### Worked example: density, Young's modulus and elastic constant C12 of crystals of three elements

In this exercise we look at 12 crystals of three elements. For each one, the density, Young's modulus and elastic constant C12 were calculated with MACE-MPA-0, using MACE.

| crystal | density (g/cm³) | Young's modulus (GPa) | C12 (GPa) |
|---|---|---|---|
| Fe3Co2Pt7 (P-4m2) | 16.0 | 270.53 | 190.8 |
| Hf5B4N (R-3m) | 11.5 | 247.41 | 105.2 |
| ThB2C (R-3m) | 8.8 | 234.56 | 118.8 |
| TiCo8Mo3 (P-4m2) | 9.2 | 201.06 | 116.1 |
| TiMnN (I-4m2) | 5.7 | 189.36 | 82.8 |
| CoNiSn2 (P6/mmm) | 8.6 | 157.01 | 94.3 |
| FeCo2Pd2 (I4/mmm) | 9.7 | 142.37 | 104.8 |
| AlNi6Sn2 (P-62m) | 8.4 | 123.91 | 137.1 |
| Al3CoCu3 (R3m) | 6.1 | 116.77 | 83.2 |
| Al2Ni7Pb2 (P-6m2) | 9.3 | 77.75 | 129.5 |
| CuSnP2 (I-42d) | 4.6 | 61.49 | 52.6 |
| MgZnSe2 (P6_3mc) | 4.0 | 54.09 | 40.1 |

The elastic constant C12 ranges from 40.1 GPa for MgZnSe2 up to 190.8 GPa for Fe3Co2Pt7. There is a clear tendency here: where the elastic constant C12 is higher, the density is usually higher too. An exception appears with AlNi6Sn2 and FeCo2Pd2. Although AlNi6Sn2 has the higher elastic constant C12 (137.1 GPa against 104.8 GPa), its density of 8.4 g/cm³ is lower than the 9.7 g/cm³ of FeCo2Pd2.